**Ionisation energy, electron affinity and band gap in films with (100) faces**

Calculations with HSE06@PBE in GPAW 26.7.0 give the ionisation energy, electron affinity and band gap of the 7 films with (100) faces shown in the table. The crystal structures were relaxed beforehand with PBEsol.

| crystal | crystal structure | film | ionisation energy (eV) | electron affinity (eV) | band gap (eV) |
|---|---|---|---|---|---|
| SrCa2F6(100) | I4/mmm | 7.8 Å | 8.5 | 0.892 | 7.6 |
| CaCdF4(100) | C2/m | 12.5 Å | 9.7 | 3.211 | 6.5 |
| KNa2H3S3(100) | – | 11 Å, K at the surface | 4.8 | 0.902 | 3.9 |
| AlH3(100) | Pnnm | 8.1 Å | 6.2 | 2.524 | 3.7 |
| BaZrS3(100) | Pnma | 7.1 Å | 6.7 | 3.892 | 2.8 |
| Ba2ZrS4(100) | I4/mmm | 12.3 Å | 5.1 | 3.203 | 1.9 |
| InAlN2(100) | Pmn2_1 | 4.9 Å | 6.0 | 4.163 | 1.8 |

Of the crystals listed, InAlN2(100) has the largest electron affinity (4.163 eV) and SrCa2F6(100) the smallest electron affinity (0.892 eV). A larger electron affinity tends to go with a smaller band gap. The tendency does not hold for CaCdF4(100) and AlH3(100): the electron affinity of CaCdF4(100) is larger (3.211 eV against 2.524 eV), while its band gap is larger (6.5 eV against 3.7 eV).